A survey of volume per atom, density and band gap in crystals that contain lithium

The following table gathers calculated values of the volume per atom, density and band gap for 9 crystals that contain lithium. All of them come from r2SCAN+D3(BJ)-ATM calculations carried out in the unnamed plane-wave code.

| crystal | structure | volume per atom (Å³) | density (g/cm³) | band gap (eV) |
|---|---|---|---|---|
| Li4ClF3 | Pm-3m | 10.376 | 2.4 | 8.6 |
| Li2O | antifluorite | 7.824 | 2.1 | 5.8 |
| Na3LiH4 | Pm-3m | 12.216 | 1.4 | 4.1 |
| LiO | P6_3/mmc | 7.837 | 2.4 | 2.9 |
| BaLi2GeSe4 | I-42m | 25.395 | 4.4 | 1.7 |
| LiNbS3 | R3c | 19.147 | 3.4 | 1.0 |
| LiGa3 | Cu3Au type | 15.708 | 5.7 | 0.0 |
| LiAl3 | Cu3Au type | 15.752 | 2.3 | 0.0 |
| LiIn3 | Cu3Au type | 22.421 | 6.5 | 0.0 |

The band gap and the volume per atom broadly run against each other: where the band gap is larger, the volume per atom is usually smaller. A counterexample is provided by BaLi2GeSe4 and LiGa3. With a band gap of 1.7 eV, BaLi2GeSe4 lies above LiGa3 at 0.0 eV, but its volume per atom, at 25.395 Å³, is larger than the 15.708 Å³ found for LiGa3.